## Fermi velocity and density of crystals that contain nitrogen

For 7 crystals that contain nitrogen, the table gives the Fermi velocity and density as calculated with revTPSS in VASP. Unlike the other columns, the mean atomic mass is not calculated but taken from the formula.

\begin{tabular}{lrrrr}
\hline
crystal & structure & mean Fermi velocity (×10⁵ m/s) & mean atomic mass (u) & density (g/cm³) \\
\hline
NbVN2 & P4/mmm & 4.52 & 42.97 & 7.087 \\
TaWN2 & P-6m2 & 5.50 & 98.20 & 15.515 \\
GaN & WC type & 5.11 & 41.87 & 6.953 \\
TaN & rock salt & 10.11 & 97.48 & 15.209 \\
TiN & rock salt & 7.25 & 30.94 & 5.394 \\
NbN & rock salt & 8.02 & 53.46 & 8.095 \\
TiMoN2 & P-3m1 & 3.63 & 42.96 & 7.269 \\
\hline
\end{tabular}

The density ranges from 5.394 g/cm³ for TiN to 15.515 g/cm³ for TaWN2. On the whole, the mean atomic mass is higher where the density is higher. TiMoN2 goes against this tendency. Its density is higher than that of NbVN2 (7.269 g/cm³ against 7.087 g/cm³), yet its mean atomic mass, 42.96 u, is lower than the 42.97 u of NbVN2.